### A table of band gap and mean nearest-neighbour distance for sheets that contain silicon

The table below lists the band gap and mean nearest-neighbour distance of 18 sheets that contain silicon, all calculated with r2SCAN in VASP 6.6.1.

```
crystal,band gap (eV),mean nearest-neighbour distance (Å)
SiSnTe,0.000,2.90
SiSn2Te4Se2,0.000,2.70
HfSiTe,0.000,2.76
MgSi12,0.000,2.30
ZrSiTe,0.000,2.79
TiSiTe,0.000,2.67
Hg3SiPb2Cl18,1.652,2.48
Si5C3,1.671,1.85
SiSn2S6,1.678,2.39
InSiTeS2,1.822,2.32
Cd3SiPb2Cl18,1.830,2.47
SiGe5P6,1.883,2.32
In2Si2TeS5,1.983,2.28
Mg3SiPb2Cl18,2.018,2.42
Si2GeP3,2.037,2.27
SiAs,2.043,2.36
Si5GeP6,2.102,2.27
InSiS3,2.359,2.24
```

The mean nearest-neighbour distance and the band gap tend to move in opposite directions in this table, although not without exception. Not every pair follows this. The band gap of SiAs (2.043 eV) is larger than that of Si5C3 (1.671 eV), even though SiAs has a larger mean nearest-neighbour distance, 2.36 Å against 1.85 Å. Two crystals can share nearly the same mean nearest-neighbour distance and still differ in band gap: MgSi12 has 2.30 Å and 0.000 eV, while InSiTeS2 has 2.32 Å and 1.822 eV.